# Calculated minimum direct gaps for crystals of three elements

Calculated with HSEsol in VASP: minimum direct gaps for 10 crystals of three elements. Structures were relaxed beforehand with PBE. Mean atomic mass is taken from the formula alone.

```
crystal   structure  mean atomic mass (u)  minimum direct gap (eV)
MgSiO3          R3c                    20                      7.0
TiSO5          Pnma                    23                      3.6
SiSn3O8        Immm                    43                      2.9
HfSiO4           P2                    45                      6.4
ScInN2        P-3m1                    47                      2.1
MgCd3S4        Amm2                    61                      2.4
ZrHf3O8        C222                    63                      5.8
Al5InSb6       P31m                    82                      1.4
BiSeI          Pnma                   138                      2.2
Pb4Te3Se       P3m1                   161                      1.4
```

Crystals that contain oxygen (5 of them) average 5.1 eV in minimum direct gap. The others average 1.9 eV. Crystals with a larger minimum direct gap mostly have a lower mean atomic mass, with some exceptions. Compare HfSiO4 and TiSO5. HfSiO4 has a larger minimum direct gap (6.4 eV vs 3.6 eV), but its mean atomic mass is higher: 45 u vs 23 u.